I calculated the formation energy, lattice parameter c and lattice parameter b of 7 crystals of space group P1 that contain tellurium with PBE. The program used was the unnamed code. The results are collected in the table. The mean atomic mass follows from the formula alone. No calculation was needed for it.

```
crystal        formation energy (eV/atom)  mean atomic mass (u)  c (Å)  b (Å)
HfSn3TeSe2S5                      -0.5522                 81.71  7.658   7.61
Hf2Sn2TeSe2S5                     -0.8178                 86.69  7.594   7.54
Ga4Te5S                           -0.3538                 94.90  7.866   7.34
GaAuGeTe3Se                       -0.2009                114.44  7.152   6.08
Mg2ZnCdTe4                        -0.6589                 92.10  9.129   8.75
GaAuGeTeSe3                       -0.2777                100.55  6.814   5.95
Ga2TeS2                           -0.5270                 66.23  7.300   7.15
```

The columns for lattice parameter b and lattice parameter c show a trend. The lattice parameter c mostly increases as the lattice parameter b increases. Comparing HfSn3TeSe2S5 and Ga4Te5S shows an exception. The lattice parameter b is larger for HfSn3TeSe2S5 (7.61 Å) than for Ga4Te5S (7.34 Å). The lattice parameter c, however, is smaller for HfSn3TeSe2S5 (7.658 Å) than for Ga4Te5S (7.866 Å). A mean lattice parameter b of 6.63 Å is found for the 4 crystals that contain gallium. The remaining crystals give a mean of 7.97 Å. The table spans values of the lattice parameter b from 5.95 Å to 8.75 Å. The top value is found for Mg2ZnCdTe4. The bottom value is found for GaAuGeTeSe3. The calculations say nothing about whether a crystal can be made. Some of the crystals in this list are only on paper.